The following table summarises the electron affinity, band gap and ionisation energy of 12 films with (010) faces, each calculated with PBE as implemented in CP2K. All structures were taken from an earlier relaxation with PBEsol.

| crystal | crystal structure | film | electron affinity (eV) | band gap (eV) | ionisation energy (eV) |
|---|---|---|---|---|---|
| Si2Ge2Cl(010) | – | 13 Å, H-capped, Cl at the surface | 5.3 | 0.375 | 5.660 |
| Ge4Sn2Te3Se3(010) | Cm | 12.5 Å | 4.0 | 0.454 | 4.492 |
| Ga5SbAs4(010) | Imm2 | 10.2 Å | 4.2 | 0.344 | 4.526 |
| AlAuAsBr(010) | Cc | 22.8 Å | 3.6 | 1.663 | 5.239 |
| GaInN2(010) | Pmc2_1 | 17.5 Å | 4.6 | 0.542 | 5.133 |
| TiO2(010) | P2_1/c | 7.3 Å | 3.8 | 1.895 | 5.693 |
| LuTaO4(010) | P2/c | 10.8 Å | 3.6 | 4.161 | 7.730 |
| Al4AsP3(010) | Cm | 7.8 Å | 4.3 | 1.323 | 5.662 |
| MgZnO2(010) | Cm | 6.5 Å | 3.5 | 2.166 | 5.683 |
| Bi2Sb2Te5Se(010) | Cm | 8.6 Å | 4.1 | 0.603 | 4.751 |
| YIn2Cu3O6(010) | C2/m | 10.1 Å | 3.8 | 0.775 | 4.610 |
| Zn2SO(010) | Cm | 10.4 Å | 4.1 | 2.008 | 6.147 |

The ionisation energy ranges from 4.492 eV for Ge4Sn2Te3Se3(010) to 7.730 eV for LuTaO4(010). In most cases, a larger band gap goes together with a higher ionisation energy. A comparison of YIn2Cu3O6(010) with Si2Ge2Cl(010) runs against this tendency: YIn2Cu3O6(010) has a larger band gap (0.775 eV against 0.375 eV), and yet its ionisation energy, 4.610 eV, is lower than the 5.660 eV of Si2Ge2Cl(010).